This table summarises the mean nearest-neighbour distance and surface energy of 17 films that contain indium. The values are not measured but were calculated with PET-OMAD-S in UPET.

| crystal | crystal structure | film | mean nearest-neighbour distance (Å) | surface energy (J/m²) |
|---|---|---|---|---|
| Sc2AlIn3N6(010) | C2/m | 9.6 Å | 2.12 | 1.8 |
| ScInN2(001) | I4_1/amd | 9.1 Å | 2.21 | 1.1 |
| Al2GaInP4(11-20) | R3m | 3.9 Å | 2.32 | 0.7 |
| Ga3InAs2P2(010) | Cm | 10.0 Å | 2.39 | 0.7 |
| In2Au(110) | antifluorite | 9.2 Å | 2.81 | 0.7 |
| Ga2In3P5(100) | I-4m2 | 4.0 Å | 2.39 | 0.6 |
| Ca2In(010) | Pnma | 8.0 Å | 3.19 | 0.6 |
| In3As2P(100) | Imm2 | 6.4 Å | 2.57 | 0.6 |
| AlGa2In2As5(100) | Imm2 | 4.1 Å | 2.46 | 0.5 |
| Ga4InSb2As3(010) | Cm | 8.4 Å | 2.50 | 0.5 |
| Ga2In2SbAs3(010) | Cm | 8.5 Å | 2.52 | 0.5 |
| Al2In3As4N(010) | R3m | 4.0 Å | 2.35 | 0.5 |
| GaInS3(010) | Cc | 13.3 Å | 2.28 | 0.5 |
| InAgS2(110) | I-42d | 6.2 Å | 2.43 | 0.4 |
| InCuSe2(110) | I-42d | 12.2 Å | 2.41 | 0.4 |
| In3SbPN(11-20) | P3m1 | 4.0 Å | 2.33 | 0.3 |
| AlInS3(10-10) | P6_3/mmc | 6.8 Å | 2.37 | 0.2 |

Within this set, the largest mean nearest-neighbour distance belongs to Ca2In(010) (3.19 Å), while the smallest mean nearest-neighbour distance is found for Sc2AlIn3N6(010) (2.12 Å). Within this set of crystals, the surface energy does not appear to depend on the mean nearest-neighbour distance in any systematic way.